This table gives calculated volume per atom, net spin moment per atom and formation energy for 13 crystals of space group Fm-3m. The method is PBE, and the calculations were done in VASP. The mean atomic mass is taken from the formula of each crystal. It is not a result of the calculations.

\begin{tabular}{lrrrr}
\hline
crystal & mean atomic mass (u) & volume per atom (Å³) & net moment per atom (μB) & formation energy (eV/atom) \\
\hline
Cr21Fe2C6 & 44.0 & 10.09 & 0.00 & -0.057 \\
Cd6Ni16Ge7 & 73.2 & 13.54 & 0.00 & -0.215 \\
Mn6Ni16Si7 & 50.5 & 11.69 & 0.77 & -0.425 \\
Ti6Co8Ni8Ge7 & 59.9 & 12.62 & 0.00 & -0.429 \\
Mn6Ni16As7 & 61.8 & 12.52 & 0.86 & -0.206 \\
Nb6Ni16Si7 & 58.4 & 12.29 & 0.00 & -0.595 \\
Ta3Fe & 149.7 & 16.17 & 0.08 & 0.024 \\
Cr2Co21B6 & 48.5 & 9.62 & 0.69 & -0.172 \\
Al3Co20C6 & 45.9 & 9.51 & 0.53 & -0.034 \\
Sc6Cr16Au7 & 85.5 & 17.36 & 0.00 & 0.178 \\
La6CoHg22 & 182.9 & 26.95 & 0.04 & -0.254 \\
Cd2Co21B6 & 52.7 & 10.23 & 0.82 & -0.085 \\
Hf2Co21C6 & 57.5 & 9.80 & 0.62 & -0.040 \\
\hline
\end{tabular}

Crystals with a larger volume per atom tend to have a higher mean atomic mass as well. Cr21Fe2C6 and Cr2Co21B6 go against this. Although Cr21Fe2C6 has the larger volume per atom of the two (10.09 Å³ and 9.62 Å³), its mean atomic mass of 44.0 u is lower than the 48.5 u of Cr2Co21B6. Mn6Ni16Si7 and Hf2Co21C6 also go against the tendency. Mn6Ni16Si7 has the larger volume per atom (11.69 Å³ against 9.80 Å³), yet its mean atomic mass is lower than that of Hf2Co21C6: 50.5 u against 57.5 u. Among these crystals, La6CoHg22 has the largest volume per atom (26.95 Å³) and Al3Co20C6 the smallest volume per atom (9.51 Å³). Crystals that contain carbon, 3 in all, average 9.80 Å³ in volume per atom, against 14.30 Å³ for the rest.